Below are heat capacity at 300 K, elastic constant C11 and birefringence for 11 crystals that contain magnesium, as obtained from calculations with PBEsol in VASP.

| crystal | structure | isobaric heat capacity at 300 K (J/(K·mol of atoms)) | C11 (GPa) | birefringence, extraordinary less ordinary index |
|---|---|---|---|---|
| Mg2SiGeO6 | R3 | 17.10 | 395.6 | -0.08 |
| MgGeN2 | I-42d | 17.37 | 246.6 | 0.09 |
| MgO | zinc blende | 18.32 | 147.9 | 0.00 |
| CaMgGe2O6 | R-3 | 18.54 | 287.5 | -0.12 |
| MgTiO3 | R-3 | 18.58 | 331.3 | -0.30 |
| MgZnO2 | P3m1 | 19.25 | 201.8 | -0.03 |
| MgS | wurtzite | 21.96 | 85.1 | 0.03 |
| MgZnS2 | P-4m2 | 22.26 | 109.7 | -0.03 |
| MgS | rock salt | 22.99 | 154.3 | 0.00 |
| MgSe | zinc blende | 23.03 | 59.1 | 0.00 |
| MgTe | zinc blende | 23.51 | 45.7 | 0.00 |

Elastic constant C11 and heat capacity at 300 K tend to move in opposite directions here. Crystals with a higher elastic constant C11 mostly show a lower heat capacity at 300 K. The tendency does not hold for MgTiO3 compared with MgGeN2. With elastic constant C11 values of 331.3 GPa and 246.6 GPa, their heat capacities at 300 K are 18.58 J/(K·mol of atoms) and 17.37 J/(K·mol of atoms), so the heat capacity at 300 K of MgTiO3 is higher. Likewise, MgZnO2 has a higher elastic constant C11 than MgO (201.8 GPa against 147.9 GPa) and yet a heat capacity at 300 K that is higher (19.25 J/(K·mol of atoms) against 18.32 J/(K·mol of atoms)). Of the crystals listed, 3 contain germanium. Their mean elastic constant C11 is 309.9 GPa, against 141.9 GPa for the others. Mg2SiGeO6 has the highest elastic constant C11, at 395.6 GPa. MgTe has the lowest, at 45.7 GPa.